This table contains calculated lattice thermal conductivity at 300 K, band gap, maximum zone-centre phonon frequency without LO shift and effective hole mass for 12 crystals of four elements. Method: r2SCAN. Code: VASP.

```
crystal             lattice thermal conductivity at 300 K (W/(m K))  band gap (eV)  max. phonon at Γ, no LO shift (cm⁻¹)  hole mass (mₑ)
CaAlBiO (P6_3mc)                                               2.70           1.22                                779.68            0.21
KAs4IO6 (P6/mmm)                                               3.43           2.97                                794.89            0.94
CaAlSbO (P6_3mc)                                               3.65           1.71                                785.33            0.30
Sc2AlInN4 (C2/m)                                               7.82           2.00                                668.86            0.66
YScAl2N4 (P2/m)                                                8.65           1.04                                697.27            0.47
LuScIn2N4 (P2/m)                                              10.95           2.11                                609.28            0.42
CaAlPO (P6_3mc)                                               13.12           2.75                                806.87            0.43
AlGaIn2Sb4 (P-4m2)                                            14.80           0.43                                317.68            0.07
Al2InSbP2 (Imm2)                                              24.36           0.55                                428.35            0.40
Al2InAsP2 (Cm)                                                26.13           1.84                                440.38            0.29
AlGa2As2P (P3m1)                                              37.70           1.54                                415.87            0.18
AlGaAsP (R3m)                                                 49.48           1.68                                427.72            0.26
```

- No crystal in the table exceeds AlGaAsP in lattice thermal conductivity at 300 K (49.48 W/(m K)), and none falls below CaAlBiO (2.70 W/(m K)).
- The table shows a broad inverse relation between maximum zone-centre phonon frequency without LO shift and lattice thermal conductivity at 300 K: a higher maximum zone-centre phonon frequency without LO shift usually accompanies a lower lattice thermal conductivity at 300 K.
- The trend does not hold for CaAlPO relative to CaAlBiO: maximum zone-centre phonon frequency without LO shift 806.87 cm⁻¹ against 779.68 cm⁻¹, lattice thermal conductivity at 300 K 13.12 W/(m K) against 2.70 W/(m K). The crystal with the higher maximum zone-centre phonon frequency without LO shift thus has the higher lattice thermal conductivity at 300 K.
- Crystals that contain gallium (3 in the table) average 33.99 W/(m K) in lattice thermal conductivity at 300 K, against 11.20 W/(m K) for the others.
- Although Al2InSbP2 and AlGaAsP nearly agree in maximum zone-centre phonon frequency without LO shift, at 428.35 cm⁻¹ and 427.72 cm⁻¹, their values of lattice thermal conductivity at 300 K are distinct: 24.36 W/(m K) and 49.48 W/(m K).